## Calculated Grüneisen parameter, bulk modulus and volume per atom of crystals of three elements

All values of Grüneisen parameter, bulk modulus and volume per atom in the table refer to 10 crystals of three elements and were computed with VASP at the PBEsol level.

```
crystal	structure	Grüneisen parameter at 300 K	bulk modulus (GPa)	volume per atom (Å³)
ZnCd3Se4	Cm	0.43	54	26.700
ScVO4	Cmcm	0.52	87	12.967
CuGeP2	I-42d	0.63	93	18.386
BaAuAs	P6_3/mmc	1.63	60	26.514
Rb2BrCl	P4/mmm	1.67	15	37.720
Nb6SnSb	Pm-3	1.74	183	18.048
Mg4AuRh3	Im-3m	1.82	122	15.106
ScInN2	P4/mmm	2.00	194	11.940
LaSnPb2	P4/mmm	2.03	58	28.250
YPb3S4	Pm-3m	2.32	65	24.579
```

Across the table, the volume per atom generally runs opposite to the bulk modulus: where the bulk modulus is higher, the volume per atom is usually smaller. Not all pairs follow the trend. For Nb6SnSb, the bulk modulus is higher than for ScVO4 (183 GPa against 87 GPa), while the volume per atom of Nb6SnSb (18.048 Å³) is larger than that of ScVO4 (12.967 Å³). The bulk modulus is highest for ScInN2 (194 GPa) and lowest for Rb2BrCl (15 GPa).